# Computed ionisation energy and band gap for a set of films that contain zinc

Calculations with vdW-DF-cx in SIESTA give the ionisation energy and band gap of the 6 films that contain zinc listed below.

```
crystal            crystal structure    film  ionisation energy (eV)  band gap (eV)
CaZnF4(010)                     Cmmm   7.1 Å                     8.2           5.21
ZnWO4(010)                      P2/c  11.6 Å                     7.2           3.00
InGaZnO4(11-20)                  R3m   6.6 Å                     6.4           1.56
ZnSnP2(110)                    I-42d   4.0 Å                     5.3           1.12
Sr2ZnCu2S2O2(100)             I4/mmm   7.9 Å                     4.0           1.05
ZnO(001)                   rock salt   6.4 Å                     4.9           0.99
```

The largest band gap belongs to CaZnF4(010) (5.21 eV), the smallest band gap to ZnO(001) (0.99 eV). There is a tendency for the ionisation energy to be higher in crystals whose band gap is larger. Sr2ZnCu2S2O2(100) and ZnO(001) go against the tendency. With 1.05 eV against 0.99 eV, the band gap of Sr2ZnCu2S2O2(100) is larger, while its ionisation energy, 4.0 eV, is lower than that of ZnO(001), 4.9 eV.